The table lists the density and volume per atom of 9 crystals of two elements, calculated with PBEsol+rVV10 in VASP 6.6.1. No calculation enters the mean atomic mass, which follows from the formula.

```
crystal              density (g/cm³)  volume per atom (Å³)  mean atomic mass (u)
TaN (NiAs type)                 15.3                 10.60                  97.5
ErBi (rock salt)                10.2                 30.55                 188.1
TaSe2 (CdI2 type)                9.0                 20.92                 113.0
Eu2O3 (P-3m1)                    8.4                 13.93                  70.4
MoTe2 (P6_3/mmc)                 8.0                 24.22                 117.0
SnO2 (rutile)                    6.9                 12.16                  50.2
ZnS (P6_3mc)                     4.2                 19.17                  48.7
Mg3Sb2 (P-3m1)                   4.1                 25.71                  63.3
Sc2C (antifluorite)              3.9                 14.48                  34.0
```

As a rule, a higher density goes with a higher mean atomic mass in this table. TaN runs against this: its density is higher than that of MoTe2 (15.3 g/cm³ against 8.0 g/cm³), but its mean atomic mass is lower (97.5 u against 117.0 u). Despite heavier atoms, MoTe2 has the lower density. Each atom occupies 24.22 Å³ against 10.60 Å³ for TaN, and since density is mean atomic mass over volume per atom, the larger volume explains the result. TaN has the highest density in the table (15.3 g/cm³), and Sc2C has the lowest (3.9 g/cm³).